**Table of elastic constant C11, bulk modulus and Young's modulus for crystals of three elements**

For 16 crystals of three elements, the elastic constant C11, bulk modulus and Young's modulus were calculated with PBEsol using VASP, and the results are collected in the following table.

| crystal | structure | C11 (GPa) | bulk modulus (GPa) | Young's modulus (GPa) |
|---|---|---|---|---|
| ScAuTe2 | R-3m | 41.21 | 42 | 25.9 |
| Na2Cd3S4 | P-43m | 62.12 | 42 | 38.9 |
| LiMgSb | P4/nmm | 80.53 | 43 | 66.0 |
| Zn3TeS2 | I-4m2 | 116.81 | 67 | 76.4 |
| LaAlSi | I4_1md | 128.30 | 85 | 143.6 |
| In2PN | R3m | 130.33 | 86 | 83.5 |
| LuBS3 | R-3c | 132.65 | 73 | 75.1 |
| GaAlAs2 | P-4m2 | 134.29 | 71 | 103.4 |
| LuPdSb | half-Heusler | 160.73 | 104 | 129.2 |
| Mg2GeO4 | P-3m1 | 173.54 | 115 | 161.5 |
| Hf2CN4 | P-3m1 | 239.23 | 181 | 94.0 |
| Al3PN2 | I-4m2 | 271.36 | 146 | 183.2 |
| ZrSnO3 | cubic perovskite | 328.67 | 170 | 200.9 |
| CaNbO3 | cubic perovskite | 391.76 | 193 | 178.9 |
| Ta2MoN3 | P-6 | 474.31 | 320 | 365.6 |
| TiMoN2 | P4/mmm | 491.42 | 332 | 358.7 |

The elastic constant C11 and the bulk modulus tend to rise together: most crystals with a higher elastic constant C11 also have a higher bulk modulus. The comparison of GaAlAs2 with LaAlSi runs against this pattern. Although GaAlAs2 has a higher elastic constant C11 (134.29 GPa versus 128.30 GPa), its bulk modulus of 71 GPa is lower than that of LaAlSi (85 GPa). The 5 crystals that contain nitrogen have a mean bulk modulus of 213 GPa, compared with 91 GPa for the others.